The table below lists the net spin moment per atom, density of states near the Fermi level and work function of 8 films with (11-20) faces, calculated with PBEsol in SIESTA. The crystal structures were relaxed beforehand with PBE.

<table>
<tr><th>crystal</th><th>crystal structure</th><th>film</th><th>net moment per atom (μB)</th><th>DOS within 0.2 eV of the Fermi level (states/eV per atom)</th><th>work function (eV)</th></tr>
<tr><td>Mn2TeS(11-20)</td><td>R3m</td><td>6.3 Å</td><td>2.3</td><td>0.5</td><td>5.0</td></tr>
<tr><td>Fe3Co2Ni(11-20)</td><td>P-3m1</td><td>8.0 Å</td><td>2.1</td><td>0.9</td><td>4.6</td></tr>
<tr><td>MnCoGe(11-20)</td><td>P6_3/mmc</td><td>6.1 Å</td><td>1.3</td><td>0.9</td><td>4.6</td></tr>
<tr><td>NiPd(11-20)</td><td>R-3m</td><td>6.7 Å</td><td>0.5</td><td>1.7</td><td>4.4</td></tr>
<tr><td>FeSb(11-20)</td><td>NiAs type</td><td>6.0 Å</td><td>1.1</td><td>1.6</td><td>4.4</td></tr>
<tr><td>FePd(11-20)</td><td>R-3m</td><td>8.1 Å</td><td>1.7</td><td>0.9</td><td>4.3</td></tr>
<tr><td>TiMnSbAs(11-20)</td><td>P3m1</td><td>5.6 Å</td><td>0.9</td><td>0.7</td><td>4.2</td></tr>
<tr><td>AlCoAg(11-20)</td><td>P3m1</td><td>4.2 Å</td><td>0.5</td><td>0.9</td><td>4.0</td></tr>
</table>

Crystals with a larger net spin moment per atom generally have a larger work function as well. The tendency does not hold for FePd(11-20) and NiPd(11-20): FePd(11-20) has the larger net spin moment per atom of the two, 1.7 μB against 0.5 μB, but its work function, 4.3 eV, is smaller than that of NiPd(11-20), 4.4 eV.